# Calculated lattice parameter c, lattice parameter b and effective electron mass for crystals of space group Ibam

This brief covers 6 crystals of space group Ibam. The lattice parameter c, lattice parameter b and effective electron mass in the table come from my PBE+D3 calculations in VASP 6.6.1. The mean atomic mass is not a calculated result. It follows directly from the formula.

```
crystal   c (Å)    b (Å)  electron mass (mₑ)  mean atomic mass (u)
Sr2CdP2  6.2200  12.2123                0.93                 69.92
Sr2HgP2  6.2939  12.2511                0.73                 87.56
SiSe2    5.8700  10.0539                0.71                 62.01
Sr2ZnP2  6.1603  12.3967                0.57                 60.51
SnSe2    6.6711   9.6989                0.51                 92.22
GeSe2    6.1824   9.5137                0.49                 76.86
```

I find the largest lattice parameter c for SnSe2 (6.6711 Å) and the smallest for SiSe2 (5.8700 Å). The lattice parameter c and the mean atomic mass tend to rise together in this table. I note an exception in Sr2CdP2 and GeSe2. The lattice parameter c is 6.2200 Å for Sr2CdP2 and 6.1824 Å for GeSe2, and the mean atomic mass is 69.92 u and 76.86 u, so the mean atomic mass of Sr2CdP2 is lower. Sr2ZnP2 and GeSe2 have nearly the same lattice parameter c (6.1603 Å and 6.1824 Å), but clearly different mean atomic masses: 60.51 u and 76.86 u.